**Lithium-doped crystals that contain silver: change in volume per atom and density of states near the Fermi level**

Using VASP and PBEsol, the change in volume per atom and density of states near the Fermi level were calculated for 9 lithium-doped crystals that contain silver, as listed in the table below.

<table>
<tr><th>crystal</th><th>crystal structure</th><th>defect</th><th>change in volume (%)</th><th>DOS within 0.4 eV of the Fermi level (states/eV per atom)</th></tr>
<tr><td>Cu3Ag2Se4</td><td>P-43m</td><td>Li-doped, cell of 36 atoms</td><td>-1.69</td><td>0.629</td></tr>
<tr><td>AlCoAg</td><td>P3m1</td><td>Li-doped, cell of 27 atoms</td><td>-0.76</td><td>0.763</td></tr>
<tr><td>In4CuAg</td><td>I422</td><td>Li-doped, cell of 24 atoms</td><td>-0.75</td><td>0.373</td></tr>
<tr><td>Al3CuAg</td><td>P3m1</td><td>Li-doped, cell of 30 atoms</td><td>-0.69</td><td>0.304</td></tr>
<tr><td>InAg9AuSn</td><td>Pm</td><td>Li-doped, cell of 24 atoms</td><td>-0.57</td><td>0.288</td></tr>
<tr><td>AlAg</td><td>P3m1</td><td>Li-doped, cell of 32 atoms</td><td>-0.42</td><td>0.317</td></tr>
<tr><td>Zn3Ga2Ag3</td><td>Amm2</td><td>Li-doped, cell of 32 atoms</td><td>-0.41</td><td>0.256</td></tr>
<tr><td>TiAg</td><td>P4/nmm</td><td>Li-doped, cell of 32 atoms</td><td>-0.31</td><td>0.568</td></tr>
<tr><td>Mg3InAg4</td><td>R-3m</td><td>Li-doped, cell of 32 atoms</td><td>0.14</td><td>0.263</td></tr>
</table>

- Crystals with a higher density of states near the Fermi level mostly have a smaller change in volume per atom.
- Li-doped TiAg does not fit this tendency. Its density of states near the Fermi level is higher than that of Li-doped Al3CuAg (0.568 states/eV per atom against 0.304 states/eV per atom), yet its change in volume per atom is larger (-0.31 % against -0.69 %).
- The 3 crystals that contain copper have a mean change in volume per atom of -1.04 %, the others one of -0.39 %.
- The change in volume per atom ranges from -1.69 % for Li-doped Cu3Ag2Se4 up to 0.14 % for Li-doped Mg3InAg4.